The table below lists the defect formation energy and maximum gap near the Fermi level of 7 fluorine interstitials, all calculated with PBEsol in ABINIT.

```
crystal,crystal structure,defect,defect formation energy (eV),max. gap near the Fermi level (eV)
Cu2O,Pn-3m,"F interstitial, cell of 25 atoms",-1.8,0.253
In2CdSe4,P-42m,"F interstitial, cell of 29 atoms",-1.5,0.921
BeO,wurtzite,"F interstitial, cell of 37 atoms",3.8,5.127
SrF2,fluorite,"F interstitial, cell of 25 atoms",0.7,6.773
Si3Ge,R3m,"F interstitial, cell of 33 atoms",-1.6,0.502
BaPbF6,R-3m,"F interstitial, +1.6% biaxial strain in the (0001) plane, cell of 25 atoms",0.8,4.245
NaHO,P2_1/m,"F interstitial, cell of 25 atoms",-1.7,3.691
```

The maximum gap near the Fermi level tends to follow the defect formation energy. Crystals whose defect formation energy is higher mostly show a larger maximum gap near the Fermi level, though not in every case. The F interstitial in In2CdSe4 is an exception: its defect formation energy is higher than that of the F interstitial in NaHO (-1.5 eV against -1.7 eV), yet its maximum gap near the Fermi level is smaller, 0.921 eV against 3.691 eV. The defect formation energy spans a range from -1.8 eV for the F interstitial in Cu2O up to 3.8 eV for the F interstitial in BeO.